## Crystals that contain chlorine: formation energy and minimum direct gap

The numbers below are calculated, not measured. They give formation energy and minimum direct gap for 12 crystals that contain chlorine, from PBEsol runs in GPAW 26.7.0. The mean atomic mass isn't a calculated result. It follows from the formula.

<table>
<tr><th>crystal</th><th>mean atomic mass (u)</th><th>formation energy (eV/atom)</th><th>minimum direct gap (eV)</th></tr>
<tr><td>BaCdC2S2N2Cl2 (Pm)</td><td>43.7</td><td>-0.6067</td><td>2.51</td></tr>
<tr><td>Cs2ScAgCl6 (P4/mmm)</td><td>63.1</td><td>-1.8478</td><td>2.28</td></tr>
<tr><td>CsLaCl4 (R-3m)</td><td>68.9</td><td>-2.3423</td><td>4.27</td></tr>
<tr><td>Li2CuCl3 (P-3m1)</td><td>30.6</td><td>-1.3383</td><td>2.42</td></tr>
<tr><td>BaZnCl2F2 (R-3m)</td><td>51.9</td><td>-2.0590</td><td>3.24</td></tr>
<tr><td>CsGeI2Cl (Pmm2)</td><td>99.0</td><td>-1.1609</td><td>0.66</td></tr>
<tr><td>Cs2CdPbCl6 (P4/mmm)</td><td>79.8</td><td>-1.5401</td><td>2.25</td></tr>
<tr><td>Cs2AgSbCl6 (Fm-3m)</td><td>70.8</td><td>-1.3579</td><td>2.24</td></tr>
<tr><td>CdAg6Cl8 (Fm-3m)</td><td>69.5</td><td>-0.5660</td><td>0.88</td></tr>
<tr><td>Ca4Cl5F3 (P-43m)</td><td>32.9</td><td>-2.8246</td><td>5.10</td></tr>
<tr><td>Ag4BN2Cl (P4/mmm)</td><td>63.2</td><td>0.2462</td><td>0.17</td></tr>
<tr><td>CsCdCl3 (R-3m)</td><td>70.3</td><td>-1.5565</td><td>3.08</td></tr>
</table>

Of all these crystals, Ca4Cl5F3 has the largest minimum direct gap and Ag4BN2Cl the smallest. The values are 5.10 eV and 0.17 eV. If you sort by formation energy, the minimum direct gap mostly drops as you go. A higher formation energy tends to mean a smaller minimum direct gap. Compare BaCdC2S2N2Cl2 with Cs2CdPbCl6. BaCdC2S2N2Cl2 has a higher formation energy (-0.6067 eV/atom against -1.5401 eV/atom). Its minimum direct gap, though, is larger: 2.51 eV against 2.25 eV.